# Computed values of densities for crystals of space group P4/mmm that contain silicon

For 13 crystals of space group P4/mmm that contain silicon, the densities were calculated with LDA, using GPAW 26.7.0, and the results are collected in the following table. Unlike the other columns, the mean atomic mass is obtained from the formula alone and was not calculated.

| crystal | mean atomic mass (u) | density (g/cm³) |
|---|---|---|
| TaWSi4 | 79.52 | 9.68 |
| CoPdSi4 | 46.28 | 5.58 |
| FeSi2 | 37.34 | 5.16 |
| Nb2VMoSi8 | 46.45 | 5.72 |
| CoPtSi4 | 61.06 | 7.30 |
| Y6SiPbC2 | 79.27 | 6.13 |
| NiSiGe | 53.14 | 6.40 |
| Hf2Co4SiGe | 86.68 | 11.46 |
| HfTiSi2 | 70.63 | 6.89 |
| Mg4SiPb | 55.42 | 4.03 |
| Ti2VMoSi8 | 38.94 | 4.91 |
| VW2MoSi8 | 61.60 | 7.90 |
| WMoSi4 | 65.36 | 8.27 |

At one end of the range lies Hf2Co4SiGe, whose density of 11.46 g/cm³ is the highest in the table. At the other end lies Mg4SiPb, with 4.03 g/cm³. On the whole, a higher mean atomic mass is accompanied by a higher density, though some exceptions occur. The trend does not hold for Y6SiPbC2 and CoPtSi4: although Y6SiPbC2 has the higher mean atomic mass of the two (79.27 u against 61.06 u), its density of 6.13 g/cm³ is lower than the 7.30 g/cm³ of CoPtSi4. It may be asked why Y6SiPbC2 is less dense than CoPtSi4 despite its heavier atoms. The answer lies in the volume per atom, which is 21.5 Å³ for Y6SiPbC2 and 13.9 Å³ for CoPtSi4. Density being mass per volume, the larger volume decides the comparison. Likewise, the tendency is not followed by Mg4SiPb and CoPdSi4. For Mg4SiPb, a mean atomic mass of 55.42 u is found, against 46.28 u for CoPdSi4, while the density of Mg4SiPb (4.03 g/cm³) is lower than that of CoPdSi4 (5.58 g/cm³). That Mg4SiPb is less dense than CoPdSi4 follows from the volumes per atom, 22.8 Å³ and 13.8 Å³. The larger volume of Mg4SiPb outweighs the effect of its heavier atoms. The table may be divided into the 3 crystals that contain tungsten and the others. The mean density is 8.62 g/cm³ in the first group and 6.36 g/cm³ in the second.

It should be kept in mind that such calculations cannot establish whether every crystal listed can be made. Some are known only on paper.